## The calculated mean nearest-neighbour distance and density of a set of crystals that contain phosphorus

Using revPBE+D3(BJ) in SIESTA, we calculated the mean nearest-neighbour distance and density of 15 crystals that contain phosphorus, and the results are collected in the table below.

| crystal | structure | mean nearest-neighbour distance (Å) | density (g/cm³) |
|---|---|---|---|
| In4Sb3P | P-43m | 2.690 | 5.5 |
| In2SbP | P-4m2 | 2.649 | 5.3 |
| In3SbAsP | Imm2 | 2.648 | 5.4 |
| In4SbP3 | P-43m | 2.603 | 5.0 |
| In4As3P | P-43m | 2.601 | 5.3 |
| In3SbP2 | P3m1 | 2.597 | 5.1 |
| In2AsP | P-4m2 | 2.585 | 5.2 |
| In4AsP3 | P-43m | 2.569 | 4.9 |
| Al2In2Sb2AsP | Pm | 2.547 | 4.7 |
| Ga3SbP2 | P3m1 | 2.406 | 4.7 |
| Al2AsP | P-4m2 | 2.385 | 3.1 |
| Ga3AsP2 | P3m1 | 2.377 | 4.5 |
| Al3AsP2 | P3m1 | 2.363 | 2.9 |
| AlP | zinc blende | 2.350 | 2.4 |
| Li2PNO2 | Cmc2_1 | 1.702 | 2.7 |

Where the density is higher, the mean nearest-neighbour distance is usually larger as well. One pair that breaks the pattern is In2AsP and In4SbP3. Although In2AsP has a higher density (5.2 g/cm³, compared with 5.0 g/cm³ for In4SbP3), its mean nearest-neighbour distance is smaller (2.585 Å, compared with 2.603 Å). In4Sb3P has the highest density in the table, 5.5 g/cm³, and AlP the lowest density, 2.4 g/cm³.